Calculations with VASP at the LDA level yielded the formation energy, density and volume per atom reported below for 8 crystals that contain tantalum.

```json
[
  {"crystal": "TaWMo3As5", "structure": "P3m1", "formation energy (eV/atom)": -0.2909, "density (g/cm³)": 10.751, "volume per atom (Å³)": 15.866},
  {"crystal": "TaSi4C5", "structure": "R3m", "formation energy (eV/atom)": -0.0862, "density (g/cm³)": 5.364, "volume per atom (Å³)": 10.939},
  {"crystal": "TaWSi4", "structure": "Pmma", "formation energy (eV/atom)": -0.2024, "density (g/cm³)": 9.463, "volume per atom (Å³)": 13.954},
  {"crystal": "TaVC2", "structure": "P-6", "formation energy (eV/atom)": -0.0101, "density (g/cm³)": 10.143, "volume per atom (Å³)": 10.474},
  {"crystal": "Ta2NbP3", "structure": "Ima2", "formation energy (eV/atom)": -0.4275, "density (g/cm³)": 8.755, "volume per atom (Å³)": 17.315},
  {"crystal": "Ta3Pt5W2", "structure": "P4/mmm", "formation energy (eV/atom)": -0.4744, "density (g/cm³)": 20.414, "volume per atom (Å³)": 15.341},
  {"crystal": "Ta4Se7S", "structure": "P3m1", "formation energy (eV/atom)": -0.8810, "density (g/cm³)": 8.944, "volume per atom (Å³)": 20.248},
  {"crystal": "TaNb3Co12", "structure": "R-3m", "formation energy (eV/atom)": -0.2939, "density (g/cm³)": 10.767, "volume per atom (Å³)": 11.247}
]
```

The formation energy is highest for TaVC2 (-0.0101 eV/atom) and lowest for Ta4Se7S (-0.8810 eV/atom). In general, a larger volume per atom goes along with a lower formation energy in this set. For TaWMo3As5 and Ta3Pt5W2 the tendency does not hold. With 15.866 Å³, the volume per atom of TaWMo3As5 is larger than the 15.341 Å³ of Ta3Pt5W2, yet its formation energy, -0.2909 eV/atom, is higher than -0.4744 eV/atom.